Calculated formation energies for crystals that contain aluminium

I calculated the formation energies of 15 crystals that contain aluminium with PBE in Quantum ESPRESSO 7.5, and the results are in the table below. The mean atomic mass column does not come from the calculations but from the chemical formula.

| crystal | structure | formation energy (eV/atom) | mean atomic mass (u) |
|---|---|---|---|
| AlAu3 | Cu3Au type | -0.186 | 154.5 |
| Al7Pt3WMo | P312 | -0.403 | 87.8 |
| Al3GaSb4 | R3m | -0.170 | 79.7 |
| Al10CuPt4 | I4/mmm | -0.744 | 74.2 |
| AlGaSbAs | Pmm2 | -0.261 | 73.3 |
| Al2InSb2N | I-4m2 | -0.011 | 71.1 |
| AlGa5As6 | Cm | -0.359 | 68.8 |
| AlSbPN | R3m | -0.016 | 48.4 |
| Al3Ga2SbP4 | Cm | -0.431 | 46.6 |
| Al2Ga4SbN5 | P3m1 | -0.609 | 43.7 |
| AlGa3InN5 | Imm2 | -0.499 | 42.1 |
| Sc6AlBiN8 | Pmm2 | -1.373 | 38.6 |
| Al3Ni | Pnma | -0.412 | 34.9 |
| BaTiAl2O6 | Imm2 | -2.732 | 33.5 |
| Al2GaP3O12 | C2 | -2.447 | 22.7 |

Crystals with a higher formation energy mostly have a higher mean atomic mass as well. AlSbPN and Al7Pt3WMo go against this. The formation energy of AlSbPN is higher (-0.016 eV/atom against -0.403 eV/atom), but its mean atomic mass is lower than that of Al7Pt3WMo (48.4 u against 87.8 u). Keep in mind that these calculations say nothing about whether each crystal can actually be made. Some of them are known only on paper.